# Formation energy, volume per atom, maximum zone-centre phonon frequency without LO shift and minimum optical phonon frequency of crystals of four elements

The table below lists the formation energy, volume per atom, maximum zone-centre phonon frequency without LO shift and minimum optical phonon frequency of 11 crystals of four elements, calculated with MACE-MPA-0 in MACE.

<table>
<tr><th>crystal</th><th>formation energy (eV/atom)</th><th>volume per atom (Å³)</th><th>max. phonon at Γ, no LO shift (cm⁻¹)</th><th>min. optical phonon at Γ (cm⁻¹)</th></tr>
<tr><td>MgCoPI (Pmm2)</td><td>-0.200</td><td>24.5</td><td>321.30</td><td>-41.1</td></tr>
<tr><td>MgHfFe2Pt2 (Imm2)</td><td>-0.524</td><td>15.7</td><td>298.45</td><td>42.2</td></tr>
<tr><td>MgZn3Se2S2 (P3m1)</td><td>-0.874</td><td>22.8</td><td>345.77</td><td>44.1</td></tr>
<tr><td>Co2Ni2RuSi10 (R3m)</td><td>-0.411</td><td>13.5</td><td>355.15</td><td>55.5</td></tr>
<tr><td>AgPt2IrMo4 (Pmm2)</td><td>-0.092</td><td>15.4</td><td>215.75</td><td>59.0</td></tr>
<tr><td>CoNi2PtB2 (Fmm2)</td><td>-0.200</td><td>9.7</td><td>477.15</td><td>82.2</td></tr>
<tr><td>CaAlInO4 (R3m)</td><td>-2.533</td><td>13.0</td><td>682.08</td><td>89.6</td></tr>
<tr><td>Nb2CrCN2 (P-3m1)</td><td>-0.681</td><td>10.2</td><td>452.72</td><td>90.5</td></tr>
<tr><td>MnCo4W3P4 (Pm)</td><td>-0.509</td><td>11.8</td><td>410.10</td><td>93.1</td></tr>
<tr><td>Ta3Nb3CN5 (Cm)</td><td>-0.986</td><td>10.9</td><td>633.83</td><td>106.6</td></tr>
<tr><td>RbLaGe2O6 (P4/mmm)</td><td>-2.196</td><td>11.8</td><td>625.82</td><td>110.7</td></tr>
</table>

- The formation energy ranges from -2.533 eV/atom for CaAlInO4 to -0.092 eV/atom for AgPt2IrMo4.
- In general, the higher the maximum zone-centre phonon frequency without LO shift, the lower the formation energy, although the trend is not strict.
- The trend does not hold for every pair. CoNi2PtB2 has the higher maximum zone-centre phonon frequency without LO shift (477.15 cm⁻¹ against 345.77 cm⁻¹), yet its formation energy is higher than that of MgZn3Se2S2 (-0.200 eV/atom against -0.874 eV/atom).
- A further exception is Co2Ni2RuSi10. Its maximum zone-centre phonon frequency without LO shift is higher than that of MgHfFe2Pt2 (355.15 cm⁻¹ against 298.45 cm⁻¹), yet its formation energy is higher (-0.411 eV/atom against -0.524 eV/atom).
- The 4 crystals that contain cobalt have a mean formation energy of -0.330 eV/atom. The others have a mean of -1.127 eV/atom.
- Ta3Nb3CN5 and RbLaGe2O6 have nearly the same maximum zone-centre phonon frequency without LO shift, 633.83 cm⁻¹ and 625.82 cm⁻¹, but clearly different formation energies: -0.986 eV/atom and -2.196 eV/atom.

In the table, a negative phonon frequency denotes an imaginary frequency. Its presence shows that the structure is not stable in this form.